Calculated values for crystals of space group Pmmm, minimum optical phonon frequency, maximum zone-centre phonon frequency without LO shift and mean nearest-neighbour distance

For 7 crystals of space group Pmmm we calculated the minimum optical phonon frequency, maximum zone-centre phonon frequency without LO shift and mean nearest-neighbour distance with PBEsol, using the unnamed code. The results are collected in the table below.

| crystal | min. optical phonon at Γ (cm⁻¹) | max. phonon at Γ, no LO shift (cm⁻¹) | mean nearest-neighbour distance (Å) |
|---|---|---|---|
| Hf2TaNbC4 | -313 | 691 | 2.212 |
| BaSrZrTiO6 | -277 | 783 | 2.156 |
| BaSrZrNbO6 | -53 | 742 | 2.198 |
| ZrTiSi2 | 61 | 374 | 2.695 |
| CoNiPd4Sn2 | 96 | 230 | 2.680 |
| Al4CoNi2Ir | 127 | 438 | 2.480 |
| NbW2Mo | 155 | 274 | 2.742 |

Sorting by mean nearest-neighbour distance and by maximum zone-centre phonon frequency without LO shift gives broadly opposite orders, since crystals with a larger mean nearest-neighbour distance tend to have a lower maximum zone-centre phonon frequency without LO shift. When ZrTiSi2 and CoNiPd4Sn2 are compared, the tendency is reversed: ZrTiSi2 has the larger mean nearest-neighbour distance, 2.695 Å against 2.680 Å, yet its maximum zone-centre phonon frequency without LO shift is higher, 374 cm⁻¹ against 230 cm⁻¹. Of the crystals listed, NbW2Mo has the largest mean nearest-neighbour distance (2.742 Å) and BaSrZrTiO6 has the smallest mean nearest-neighbour distance (2.156 Å). A reminder for anyone new to these tables: phonon frequencies printed as negative numbers are imaginary frequencies. Their presence tells us that the structure is not stable in this form.